## Calculated net spin moments per atom of crystals that contain cobalt

The table below lists the net spin moments per atom of 9 crystals that contain cobalt, calculated with LDA in Quantum ESPRESSO. Unlike the other columns, the mean atomic mass comes from the chemical formula, not from the calculations.

```
crystal     structure  mean atomic mass (u)  net moment per atom (μB)
Fe2Co2Pd         I4mm                    67                      1.78
Fe4CoNiPd2        R3m                    69                      1.76
In2Fe4Co         R-3m                    73                      1.37
FeCo2Si       Heusler                    50                      1.25
Co4Cu            Immm                    60                      1.25
CrCo2Si       Heusler                    49                      1.00
Zn3Be3FeCo      P-4m2                    42                      0.23
CrCoSi       P6_3/mmc                    46                      0.00
LaCo2P2        I4/mmm                    64                      0.00
```

As a rule, the higher the mean atomic mass, the larger the net spin moment per atom, though not without exceptions. CrCo2Si and LaCo2P2 break the rule: LaCo2P2 has a higher mean atomic mass (64 u against 49 u) and still a smaller net spin moment per atom (0.00 μB against 1.00 μB).

In2Fe4Co is another exception: its mean atomic mass is higher than that of Fe2Co2Pd (73 u against 67 u), yet its net spin moment per atom is smaller (1.37 μB against 1.78 μB). Averaged over the 5 crystals that contain iron, the net spin moment per atom is 1.28 μB. The remaining crystals average 0.56 μB.